Crystals of two elements: density of states near the Fermi level and Fermi velocity

This memo covers 14 crystals of two elements. Their density of states near the Fermi level and Fermi velocity were calculated with Quantum ESPRESSO using rSCAN, and the results are tabulated below. Structural relaxation was carried out separately, with PBEsol, prior to these calculations. Mean atomic mass is included for reference. It is set by the formula and is not a calculated quantity.

```json
[
  {"crystal": "NiSi2 (fluorite)", "DOS within 0.2 eV of the Fermi level (states/eV per atom)": 0.27, "mean atomic mass (u)": 38.3, "mean Fermi velocity (×10⁵ m/s)": 7.2},
  {"crystal": "HfN (rock salt)", "DOS within 0.2 eV of the Fermi level (states/eV per atom)": 0.30, "mean atomic mass (u)": 96.2, "mean Fermi velocity (×10⁵ m/s)": 11.2},
  {"crystal": "ZrN (rock salt)", "DOS within 0.2 eV of the Fermi level (states/eV per atom)": 0.31, "mean atomic mass (u)": 52.6, "mean Fermi velocity (×10⁵ m/s)": 10.7},
  {"crystal": "CoSi (CsCl type)", "DOS within 0.2 eV of the Fermi level (states/eV per atom)": 0.36, "mean atomic mass (u)": 43.5, "mean Fermi velocity (×10⁵ m/s)": 3.5},
  {"crystal": "WP (WC type)", "DOS within 0.2 eV of the Fermi level (states/eV per atom)": 0.37, "mean atomic mass (u)": 107.4, "mean Fermi velocity (×10⁵ m/s)": 6.9},
  {"crystal": "TiN (rock salt)", "DOS within 0.2 eV of the Fermi level (states/eV per atom)": 0.39, "mean atomic mass (u)": 30.9, "mean Fermi velocity (×10⁵ m/s)": 7.7},
  {"crystal": "ZrSi (Cmmm)", "DOS within 0.2 eV of the Fermi level (states/eV per atom)": 0.41, "mean atomic mass (u)": 59.7, "mean Fermi velocity (×10⁵ m/s)": 4.9},
  {"crystal": "LaS (rock salt)", "DOS within 0.2 eV of the Fermi level (states/eV per atom)": 0.46, "mean atomic mass (u)": 85.5, "mean Fermi velocity (×10⁵ m/s)": 8.6},
  {"crystal": "VSi (Cmmm)", "DOS within 0.2 eV of the Fermi level (states/eV per atom)": 0.63, "mean atomic mass (u)": 39.5, "mean Fermi velocity (×10⁵ m/s)": 5.0},
  {"crystal": "CoSi (rock salt)", "DOS within 0.2 eV of the Fermi level (states/eV per atom)": 0.65, "mean atomic mass (u)": 43.5, "mean Fermi velocity (×10⁵ m/s)": 4.9},
  {"crystal": "MnCo (CsCl type)", "DOS within 0.2 eV of the Fermi level (states/eV per atom)": 0.78, "mean atomic mass (u)": 56.9, "mean Fermi velocity (×10⁵ m/s)": 3.7},
  {"crystal": "FePd (CsCl type)", "DOS within 0.2 eV of the Fermi level (states/eV per atom)": 1.08, "mean atomic mass (u)": 81.1, "mean Fermi velocity (×10⁵ m/s)": 3.7},
  {"crystal": "CoO (rock salt)", "DOS within 0.2 eV of the Fermi level (states/eV per atom)": 1.72, "mean atomic mass (u)": 37.5, "mean Fermi velocity (×10⁵ m/s)": 0.9},
  {"crystal": "BaO2 (fluorite)", "DOS within 0.2 eV of the Fermi level (states/eV per atom)": 2.94, "mean atomic mass (u)": 56.4, "mean Fermi velocity (×10⁵ m/s)": 1.2}
]
```

The highest Fermi velocity belongs to HfN (11.2 ×10⁵ m/s) and the lowest to CoO (0.9 ×10⁵ m/s). The data suggest that the Fermi velocity is generally lower for crystals with a higher density of states near the Fermi level.

This does not hold for every pair. VSi has the higher density of states near the Fermi level (0.63 states/eV per atom against 0.36 states/eV per atom for CoSi (CsCl type)), yet its Fermi velocity is higher: 5.0 ×10⁵ m/s against 3.5 ×10⁵ m/s. LaS and WP should be flagged as well. In spite of the higher density of states near the Fermi level of LaS (0.46 states/eV per atom, compared with 0.37 states/eV per atom for WP), the Fermi velocity of LaS is higher, at 8.6 ×10⁵ m/s against 6.9 ×10⁵ m/s. In the series TiN 7.7 ×10⁵ m/s, ZrN 10.7 ×10⁵ m/s, HfN 11.2 ×10⁵ m/s, one element is replaced by the next one down its group, and the Fermi velocity increases every time. For the 3 entries that contain nitrogen, the mean Fermi velocity is 9.9 ×10⁵ m/s. The remaining entries have a mean of 4.6 ×10⁵ m/s.